# Computed density of states near the Fermi level and work function for films that contain cobalt

Calculated values of density of states near the Fermi level and work function for 7 films that contain cobalt are collected in the table. All calculations used r2SCAN and were run in the unnamed plane-wave code. Geometries come from a separate, earlier relaxation with PBEsol.

| crystal | crystal structure | film | DOS within 0.2 eV of the Fermi level (states/eV per atom) | work function (eV) |
|---|---|---|---|---|
| Al13Co6Ni3Ir6Si2(110) | – | 8 Å, Si at the surface | 0.463 | 4.627 |
| Ti5Al12Co5Ge8(010) | – | 10 Å, Ge at the surface | 0.537 | 4.430 |
| Al5Co2NiIr2(110) | – | 8 Å, Al at the surface | 0.582 | 4.439 |
| Fe3Co2(001) | I4/mmm | 21.1 Å | 0.589 | 3.846 |
| Ti5Al12Co5Si8(010) | – | 10 Å, Si at the surface | 0.592 | 4.485 |
| TiAl4Co(010) | – | 10 Å, Al at the surface | 0.623 | 4.263 |
| Ti5Al12Co5Pt8(010) | – | 10 Å, Pt at the surface | 0.658 | 4.577 |

No crystal in the table exceeds Al13Co6Ni3Ir6Si2(110) in work function, at 4.627 eV, and none falls below Fe3Co2(001), at 3.846 eV. Knowing the density of states near the Fermi level of a crystal in this set says little about its work function.